Here are the calculated density, formation energy and mean nearest-neighbour distance for 8 crystals that contain titanium, obtained with PBEsol in Quantum ESPRESSO 7.5.

| crystal | structure | density (g/cm³) | formation energy (eV/atom) | mean nearest-neighbour distance (Å) |
|---|---|---|---|---|
| Ti2RuOs | Heusler | 11.284 | −0.733 | 2.645 |
| Hf3Ti3Cr2N8 | Immm | 9.238 | −1.580 | 2.086 |
| TiMo3Ge8 | Pm | 8.092 | −0.271 | 2.586 |
| TiV2MoN4 | P3m1 | 6.941 | −1.250 | 2.083 |
| Ti2NbN3 | Immm | 6.574 | −1.719 | 2.106 |
| ZrTiSi2Ge2 | F222 | 5.951 | −0.582 | 2.627 |
| Ti3SiSe8 | C2/m | 5.404 | −0.795 | 2.479 |
| TiO2 | Pbca | 4.169 | −3.150 | 1.874 |

There is a tendency for the formation energy to be higher in crystals whose mean nearest-neighbour distance is larger. Not every pair follows the tendency. Ti2RuOs has a larger mean nearest-neighbour distance than TiMo3Ge8 (2.645 Å against 2.586 Å), yet its formation energy of −0.733 eV/atom is lower than the −0.271 eV/atom of TiMo3Ge8. Of the crystals in the table, TiMo3Ge8 has the highest formation energy, −0.271 eV/atom, and TiO2 the lowest formation energy, −3.150 eV/atom.